## Results for films that contain phosphorus: band gap and electron affinity

We look at 18 films that contain phosphorus in this table. The band gap and electron affinity were calculated with LDA, using GPAW. The crystal structures were relaxed beforehand with a different method, PBE.

```
crystal            crystal structure                    film  band gap (eV)  electron affinity (eV)
GaIn2AsP2(100)                  Imm2                   8.3 Å          1.192                   4.121
Al2Ga3As3P2(100)                Imm2                   6.0 Å          0.399                   5.045
Ga4As3P(010)                      Cm                  10.1 Å          0.863                   4.290
AlGaSbP(11-20)                   R3m                   8.3 Å          0.938                   4.287
Ga4In2SbAsP4(100)                  –  8 Å, Sb at the surface          1.115                   3.961
AlGa3AsP3(010)                    Cm                   9.8 Å          0.912                   4.606
InP(110)                 zinc blende                   6.3 Å          0.671                   4.705
Ga2SbP(110)                   Pmn2_1                  10.7 Å          0.863                   4.104
AlP(10-10)                  wurtzite                  13.5 Å          1.683                   4.056
GaInAsP(11-20)                   R3m                   6.2 Å          0.535                   4.766
Al4GaAsP4(010)                    Cm                   5.9 Å          0.378                   5.311
GaInP2(100)                   Pmn2_1                   6.1 Å          1.120                   4.549
LiP5(100)                     Pna2_1                  15.7 Å          0.683                   4.050
Si2P2O(010)                   Cmc2_1                   6.4 Å          1.039                   4.396
In2B2P3N(11-20)                    –   7 Å, N at the surface          0.752                   4.152
GaP(10-10)                  wurtzite                   6.7 Å          1.537                   3.978
Al2GaP3(100)                   I-4m2                   5.8 Å          0.432                   5.320
Al3As2P(110)                       –  12 Å, P at the surface          0.985                   4.579
```

Crystals with a larger band gap tend to have a smaller electron affinity. The tendency does not always hold. For GaInP2(100) the band gap is 1.120 eV, for LiP5(100) it is 0.683 eV. The electron affinity of GaInP2(100) is 4.549 eV, which is larger than the 4.050 eV of LiP5(100). Al3As2P(110) against In2B2P3N(11-20) breaks the tendency too. The band gap is 0.985 eV for Al3As2P(110) and 0.752 eV for In2B2P3N(11-20), so Al3As2P(110) has the larger band gap. Even so, Al3As2P(110) has the larger electron affinity, with 4.579 eV against 4.152 eV. AlP(10-10) has the largest band gap in the table, at 1.683 eV. Al4GaAsP4(010) has the smallest band gap, at 0.378 eV.